The table below lists the longitudinal speed of sound, maximum zone-centre phonon frequency without LO shift and elastic constant C33 of 9 crystals that contain molybdenum, calculated with PET-OMat-S in UPET.

```
crystal     structure  longitudinal speed of sound (km/s)  max. phonon at Γ, no LO shift (cm⁻¹)  C33 (GPa)
Cr3Mo3Pb2         R32                                3.95                                   216      182.7
ZnFeCuMo         P4mm                                5.17                                   253      189.2
Ti3Cu2Mo       P4/mmm                                5.22                                   271      159.1
Ti3Cu7Mo3         R3m                                5.20                                   341      229.1
Al10WMo          P312                                7.49                                   392      296.4
HfMoN2          P-3m1                                6.50                                   509      574.0
Zr3CrMo4N8       P3m1                                7.57                                   567      550.6
TiNb2MoN4        P3m1                                8.62                                   611      705.7
MoTe2O9        P4/mmm                                8.16                                   824      480.8
```

Of the crystals in the table, TiNb2MoN4 has the highest longitudinal speed of sound (8.62 km/s) and Cr3Mo3Pb2 the lowest longitudinal speed of sound (3.95 km/s). If the crystals are compared in pairs, the one with the higher maximum zone-centre phonon frequency without LO shift usually also has the higher longitudinal speed of sound. The trend does not hold everywhere. Compare Ti3Cu7Mo3 and Ti3Cu2Mo, with a maximum zone-centre phonon frequency without LO shift of 341 cm⁻¹ and 271 cm⁻¹ respectively. Although Ti3Cu7Mo3 has the higher maximum zone-centre phonon frequency without LO shift, its longitudinal speed of sound of 5.20 km/s is lower than the 5.22 km/s found for Ti3Cu2Mo.

Whether all of these crystals can be made is not something this type of calculation can answer, and some exist only on paper.